We calculated the Debye temperature, bulk modulus, formation energy and longitudinal speed of sound of 10 crystals of four elements with PET-OMAD-S, using UPET, and collect the values below.

```
crystal     structure  elastic Debye temperature (K)  bulk modulus (GPa)  formation energy (eV/atom)  longitudinal speed of sound (km/s)
Ba3SrBr2N2         Pm                          217.6                39.8                       -1.33                               3.580
LiGa2CuTe4        I-4                          198.1                40.5                       -0.40                               3.448
Sr2BIN2          R-3m                          199.9                43.3                       -1.38                               3.767
In4SbAs2P       P-42m                          228.6                52.2                       -0.15                               3.939
Cd4TeSe2S        C2/m                          236.4                60.4                       -0.42                               3.758
CuAg4AuSn6        R-3                          167.1                73.3                       -0.03                               3.282
GaCuSeS           P-4                          304.0                74.5                       -0.53                               4.761
YNb2V4Sn6        C222                          384.7               123.3                       -0.30                               5.315
Ti2WMoSi8        C222                          608.0               168.7                       -0.58                               7.295
YSc2In3N6        P3m1                          548.7               177.7                       -0.90                               6.763
```

Crystals with a higher Debye temperature mostly have a higher bulk modulus as well. Compare Ba3SrBr2N2 and CuAg4AuSn6: the Debye temperature is 217.6 K for Ba3SrBr2N2 and 167.1 K for CuAg4AuSn6, while the bulk modulus is 39.8 GPa and 73.3 GPa. Against the tendency, the bulk modulus of Ba3SrBr2N2 is lower.